# Computed volume per atom and maximum zone-centre phonon frequency without LO shift for crystals of space group P3m1

The table below collects the volume per atom and maximum zone-centre phonon frequency without LO shift for 16 crystals of space group P3m1, computed with MACE-MPA-0 in MACE 0.3.16. Keep in mind that the mean atomic mass is not an output of the calculations, because the formula fixes it.

```
crystal        volume per atom (Å³)  mean atomic mass (u)  max. phonon at Γ, no LO shift (cm⁻¹)
Ti2TaWN4                      10.04                 64.57                                520.66
Nb4Mo2C3N3                    10.81                 53.46                                543.78
InB2PN2                       10.94                 32.57                               1060.27
Al3In2BN6                     11.57                 33.79                               1013.36
NbCo3Ru2                      13.28                 78.64                                253.19
Sr3ZrRuSnO9                   13.76                 47.86                                783.06
CaZn2CdO4                     14.94                 43.41                                523.02
BaSrCaMgSn2O8                 15.57                 46.77                                736.77
MgCd2Sn3O6                    17.03                 58.44                                446.67
GaIn5As3N3                    17.54                 75.88                                335.42
In2BP3                        21.61                 55.56                                600.57
Ge7Pb                         25.48                 89.45                                258.69
Zn5PbSe6                      25.95                 83.99                                216.83
Al3Sb2As                      27.56                 66.56                                322.72
Sn3TeSeS                      28.41                 99.13                                192.56
AlGa3Sb4                      29.77                 90.40                                284.66
```

Most of the time, the crystal with the higher mean atomic mass is the one with the lower maximum zone-centre phonon frequency without LO shift. One exception is Sr3ZrRuSnO9 against CaZn2CdO4: Sr3ZrRuSnO9 has the higher mean atomic mass (47.86 u against 43.41 u), yet its maximum zone-centre phonon frequency without LO shift is higher, 783.06 cm⁻¹ against 523.02 cm⁻¹.

The 3 crystals that contain boron have a mean maximum zone-centre phonon frequency without LO shift of 891.40 cm⁻¹, and the rest a mean of 416.77 cm⁻¹. Nothing in the table has a maximum zone-centre phonon frequency without LO shift above that of InB2PN2, 1060.27 cm⁻¹, or below that of Sn3TeSeS, 192.56 cm⁻¹.